# Crystals of space group I4/mcm: mean nearest-neighbour distance, density and band gap

Here are mean nearest-neighbour distance, density and band gap for 6 crystals of space group I4/mcm. The calculations used AM05 and were carried out in SIESTA. The column of mean atomic mass comes from the chemical formula alone.

| crystal | mean nearest-neighbour distance (Å) | density (g/cm³) | band gap (eV) | mean atomic mass (u) |
|---|---|---|---|---|
| SrTiO3 | 2.098 | 5.123 | 1.858 | 36.7 |
| V5SiB2 | 2.176 | 5.772 | 0.000 | 38.1 |
| BaZrO3 | 2.257 | 6.228 | 3.076 | 55.3 |
| ZnSnO3 | 2.076 | 6.451 | 0.358 | 46.4 |
| Mo5Si3 | 2.495 | 8.336 | 0.000 | 70.5 |
| SnPbO3 | 2.192 | 8.994 | 1.320 | 74.8 |

Where the mean atomic mass is higher, the mean nearest-neighbour distance is usually larger too. Compare ZnSnO3 with SrTiO3. The mean atomic mass of ZnSnO3, 46.4 u, is higher than the 36.7 u of SrTiO3. The mean nearest-neighbour distance of ZnSnO3, 2.076 Å, is smaller than the 2.098 Å of SrTiO3. This goes against the tendency. The mean nearest-neighbour distance ranges from 2.076 Å for ZnSnO3 to 2.495 Å for Mo5Si3.